The minimum direct gaps given here for 13 crystals of four elements were calculated, with G0W0@PBE as the method and VASP as the code. The crystal structures were relaxed beforehand with PBEsol, a different method from the one used for these values. Keep in mind that the mean atomic mass comes from the formula alone, not from the calculations.

```
crystal     structure  minimum direct gap (eV)  mean atomic mass (u)
KNa2AgO2         I4mm                     4.04                    37
MgZnGe2O6          R3                     5.19                    33
HfSi2GeO8        Cmm2                     4.89                    36
Ba2HfTiO6        P4mm                     4.22                    60
Li2TaNbO6        P4/m                     3.50                    38
Al2Ga4AsP5         Cm                     2.18                    47
ZrTiGe2O6        P4mm                     3.43                    38
KNaH2O2            Pm                     5.66                    16
AlTlAsP           R3m                     0.66                    84
ScTaPb2O6      P4/mmm                     2.87                    74
SrCaPI           Pmm2                     2.13                    71
Sc2AlInN4        P2/m                     2.72                    36
Li2BiSbO6          R3                     2.38                    44
```

The largest minimum direct gap belongs to KNaH2O2, at 5.66 eV. The smallest belongs to AlTlAsP, at 0.66 eV. In most cases, the crystal with the higher mean atomic mass has the smaller minimum direct gap. Compare Ba2HfTiO6 and Sc2AlInN4: Ba2HfTiO6 has a higher mean atomic mass, 60 u against 36 u, and still its minimum direct gap of 4.22 eV is larger than the 2.72 eV of Sc2AlInN4.